## Computed values of band gap and effective electron mass for crystals of space group Cm

VASP 6.6.1 calculations at the PBEsol level were carried out for 16 crystals of space group Cm, and the resulting band gap and effective electron mass are tabulated below.

```
crystal         band gap (eV)  electron mass (mₑ)
Al5InSb4As2             0.502               0.116
Al7InSb2As2P4           0.604               0.347
B3SbAsP                 0.563               0.294
MgCd4HgSe3S3            0.680               0.084
MgTi2ZnO6               3.109               1.512
Cd2PbTe2Se              0.978               0.307
AlB5As2P4               0.600               0.303
HfCd2SiO6               1.931               0.316
Rb3Ge3I6Br2Cl           0.522               0.118
SrTaPbBiO6              1.946               0.796
Si9Ge2Sn                0.307               0.262
Al3In3Sb2As2P2          0.517               0.094
KPTeH2O3                2.943               0.597
ZrSnPb2S6               0.955               0.796
MgZn2Cd3O6              0.437               0.106
YAl2Ga2InN6             1.559               0.350
```

The largest band gap in the table is found for MgTi2ZnO6 (3.109 eV), the smallest for Si9Ge2Sn (0.307 eV). The band gap is mostly larger where the effective electron mass is larger. This tendency is not followed by Si9Ge2Sn and MgCd4HgSe3S3. Although Si9Ge2Sn has the larger effective electron mass (0.262 mₑ against 0.084 mₑ), its band gap is smaller (0.307 eV against 0.680 eV). The mean band gap amounts to 2.073 eV among the 5 crystals that contain oxygen and to 0.708 eV among the rest.